This entry gives the calculated outward shift of the neighbours, gap between filled and empty levels and maximum shift of a host atom for 17 selenium vacancies, obtained with PBE+D3(BJ) in the unnamed code.

<table>
<tr><th>crystal</th><th>crystal structure</th><th>defect</th><th>mean outward shift of neighbours (Å)</th><th>gap between filled and empty levels (eV)</th><th>max. shift of a host atom (Å)</th></tr>
<tr><td>Mo2TeSe2S</td><td>P3m1</td><td>Se vacancy (site 2 of 2), cell of 23 atoms</td><td>-0.022</td><td>0.000</td><td>0.039</td></tr>
<tr><td>W3MoSe8</td><td>P-6m2</td><td>Se vacancy (site 4 of 4), cell of 35 atoms</td><td>-0.018</td><td>0.260</td><td>0.048</td></tr>
<tr><td>WMoSe4</td><td>P-6m2</td><td>Se vacancy (next to 3 Mo), cell of 23 atoms</td><td>-0.045</td><td>0.222</td><td>0.055</td></tr>
<tr><td>MoSeS</td><td>P-6m2</td><td>Se vacancy, cell of 23 atoms</td><td>-0.049</td><td>0.339</td><td>0.063</td></tr>
<tr><td>WMoSe2S2</td><td>P3m1</td><td>Se vacancy (site 2 of 4), cell of 35 atoms</td><td>-0.060</td><td>0.339</td><td>0.068</td></tr>
<tr><td>WSeS</td><td>Pm</td><td>Se vacancy (site 2 of 4), cell of 23 atoms</td><td>-0.061</td><td>0.289</td><td>0.080</td></tr>
<tr><td>W2Se3S</td><td>P3m1</td><td>Se vacancy (site 1 of 3), cell of 23 atoms</td><td>-0.076</td><td>0.580</td><td>0.096</td></tr>
<tr><td>WSe2</td><td>P6_3/mmc</td><td>Se vacancy, cell of 23 atoms</td><td>-0.077</td><td>0.530</td><td>0.096</td></tr>
<tr><td>Mo4TeSe4S3</td><td>Pm</td><td>Se vacancy (site 1 of 4), cell of 23 atoms</td><td>-0.036</td><td>0.000</td><td>0.103</td></tr>
<tr><td>GaInSeS</td><td>P3m1</td><td>Se vacancy (next to 3 Ga), cell of 31 atoms</td><td>-0.169</td><td>0.246</td><td>0.171</td></tr>
<tr><td>Sb2Se3</td><td>Pnma</td><td>Se vacancy (2-fold site), cell of 39 atoms</td><td>-0.213</td><td>0.377</td><td>0.220</td></tr>
<tr><td>Se</td><td>P3_221</td><td>Se vacancy, cell of 26 atoms</td><td>-0.230</td><td>0.000</td><td>0.253</td></tr>
<tr><td>In4TeSeS2</td><td>P3m1</td><td>Se vacancy, cell of 31 atoms</td><td>-0.258</td><td>0.096</td><td>0.262</td></tr>
<tr><td>Ga2In2Se3S</td><td>P3m1</td><td>Se vacancy (site 1 of 3), +1% biaxial strain in the (0001) plane, cell of 31 atoms</td><td>-0.271</td><td>0.499</td><td>0.279</td></tr>
<tr><td>Al8Se7S</td><td>Cm</td><td>Se vacancy (site 3 of 7), cell of 31 atoms</td><td>-0.265</td><td>0.692</td><td>0.282</td></tr>
<tr><td>Al6Se5S</td><td>Cm</td><td>Se vacancy (site 1 of 5), cell of 35 atoms</td><td>-0.303</td><td>0.881</td><td>0.358</td></tr>
<tr><td>In6Se5S</td><td>Cm</td><td>Se vacancy (site 1 of 5), cell of 35 atoms</td><td>-0.315</td><td>0.475</td><td>0.360</td></tr>
</table>

Of all entries, the Se vacancy in In6Se5S has the largest maximum shift of a host atom (0.360 Å) and the Se vacancy in Mo2TeSe2S the smallest maximum shift of a host atom (0.039 Å). In most pairs of crystals, the one with the larger maximum shift of a host atom has the smaller outward shift of the neighbours. One exception involves the Se vacancy in Mo4TeSe4S3 and the Se vacancy in WMoSe2S2. The maximum shift of a host atom of the Se vacancy in Mo4TeSe4S3 (0.103 Å) exceeds that of the Se vacancy in WMoSe2S2 (0.068 Å), while its outward shift of the neighbours (-0.036 Å) is larger than that of the Se vacancy in WMoSe2S2 (-0.060 Å).